For 6 crystals with the zinc-blende structure that contain oxygen we list here the maximum zone-centre phonon frequency without LO shift, density and lattice parameter a, which were obtained from calculations with PBE, carried out in VASP. The column of mean atomic masses is derived from the formulae and does not depend on the calculations.

| crystal | max. phonon at Γ, no LO shift (cm⁻¹) | mean atomic mass (u) | density (g/cm³) | a (Å) |
|---|---|---|---|---|
| BeO | 693 | 13 | 3.0 | 3.8285 |
| NiO | 400 | 37 | 5.5 | 4.4840 |
| CuO | 297 | 40 | 5.7 | 4.5304 |
| MgO | 484 | 20 | 2.7 | 4.6074 |
| ZnO | 359 | 41 | 5.5 | 4.6288 |
| CdO | 315 | 64 | 6.2 | 5.1544 |

The lattice parameters a range from 3.8285 Å for BeO up to 5.1544 Å for CdO. A tendency can be seen between the two properties, in that a higher mean atomic mass usually comes with a larger lattice parameter a. A departure from this tendency is seen for NiO and MgO. Of the two, NiO has the higher mean atomic mass, 37 u compared with 20 u, whereas its lattice parameter a, 4.4840 Å, is smaller than the 4.6074 Å of MgO.